## Summary of band gap and bulk modulus for crystals that contain oxygen

For 9 crystals that contain oxygen, the band gap and bulk modulus were calculated in SIESTA with PBEsol+D3, and the table collects the results. The mean atomic mass came from the formula, not from the calculations.

| crystal | band gap (eV) | mean atomic mass (u) | bulk modulus (GPa) |
|---|---|---|---|
| NaClO3 (P2_1/m) | 4.7 | 21.3 | 36.00 |
| Mg4SeO3 (Pm-3m) | 3.1 | 28.0 | 108.85 |
| MgGaInO4 (R3m) | 2.0 | 39.0 | 154.15 |
| ZnIn2O4 (spinel) | 1.3 | 51.3 | 155.28 |
| Zn4SO3 (P-43m) | 0.5 | 42.7 | 136.48 |
| Ca3SnO (Pm-3m) | 0.0 | 51.0 | 63.75 |
| Ca3GeO (Pm-3m) | 0.0 | 41.8 | 67.69 |
| Ca6GeSnO2 (Fm-3m) | 0.0 | 46.4 | 64.57 |
| CdO (zinc blende) | 0.0 | 64.2 | 112.09 |

Taken as a group, the 3 crystals that contain calcium averaged 0.0 eV in band gap, the remaining ones 1.9 eV. A higher mean atomic mass tended to go with a smaller band gap. ZnIn2O4 and Ca3GeO went against this. ZnIn2O4 had the higher mean atomic mass, 51.3 u against 41.8 u, but its band gap, 1.3 eV, was larger than the 0.0 eV of Ca3GeO.